The bulk modulus, elastic constant C44, lattice parameter a and Poisson's ratio of 8 crystals of space group P-4m2 that contain nickel were calculated with MACE-MPA-0 in MACE, and the results are collected in the following table.

| crystal | bulk modulus (GPa) | C44 (GPa) | a (Å) | Poisson's ratio |
|---|---|---|---|---|
| In2Ni2SnSb | 70.74 | 26.22 | 4.439 | 0.31 |
| NiPd2PtGe2 | 163.90 | 28.13 | 3.734 | 0.40 |
| Fe2Ni3Au3 | 161.57 | 67.71 | 3.806 | 0.36 |
| Mn2Ni3Ag3 | 122.91 | 68.44 | 3.861 | 0.34 |
| FeNi3Pt4 | 233.68 | 99.72 | 3.789 | 0.34 |
| Fe2Ni3Pt3 | 217.13 | 112.40 | 3.738 | 0.32 |
| Mn2Co3Ni3 | 177.66 | 135.05 | 3.578 | 0.26 |
| Co3Ni3PtW | 217.62 | 139.93 | 3.623 | 0.28 |

Elastic constant C44 and bulk modulus are positively correlated in this set: crystals whose elastic constant C44 is higher mostly have a higher bulk modulus. The trend does not hold for Mn2Ni3Ag3 and NiPd2PtGe2. Although the elastic constant C44 of Mn2Ni3Ag3, 68.44 GPa, is higher than that of NiPd2PtGe2, 28.13 GPa, the bulk modulus of Mn2Ni3Ag3 (122.91 GPa) is lower than that of NiPd2PtGe2 (163.90 GPa). The mean bulk modulus is 208.08 GPa for the 4 crystals that contain platinum and 133.22 GPa for all other crystals in the table. The bulk modulus ranges from 70.74 GPa for In2Ni2SnSb to 233.68 GPa for FeNi3Pt4.